In the table, 10 crystals that contain oxygen are listed together with their effective electron mass, mean nearest-neighbour distance and effective hole mass, obtained from PBE calculations performed in SIESTA 5.4.2.

| crystal | electron mass (mₑ) | mean nearest-neighbour distance (Å) | hole mass (mₑ) |
|---|---|---|---|
| K2Sn2O3 (R-3m) | 0.319 | 2.369 | 0.240 |
| MgCdO2 (Cm) | 0.208 | 2.063 | 0.680 |
| HfWH2O6 (R-3) | 0.647 | 1.575 | 0.766 |
| Mg2Zn5CdO8 (R3m) | 0.203 | 2.007 | 0.795 |
| MgO (wurtzite) | 0.326 | 2.005 | 0.934 |
| ZrAl2PbO6 (P-3m1) | 1.459 | 1.960 | 1.486 |
| Ga3InO6 (R3) | 0.171 | 1.986 | 1.562 |
| AlGa2InO6 (R3) | 0.223 | 1.963 | 1.681 |
| VGaO4 (Cmmm) | 0.713 | 1.898 | 1.908 |
| ZrHfSi2O8 (I-4m2) | 2.101 | 1.728 | 2.342 |

- The effective electron masses roughly run against the mean nearest-neighbour distances, with the smaller effective electron masses found mostly among the crystals of larger mean nearest-neighbour distance.
- Compare K2Sn2O3 and Ga3InO6: the mean nearest-neighbour distance is larger for K2Sn2O3 (2.369 Å against 1.986 Å), whereas the effective electron mass of K2Sn2O3 is larger (0.319 mₑ against 0.171 mₑ). This does not follow the tendency.
- The mean nearest-neighbour distances range from 1.575 Å for HfWH2O6 to 2.369 Å for K2Sn2O3.

The calculations do not establish that every crystal listed can be made. Some of them are purely hypothetical.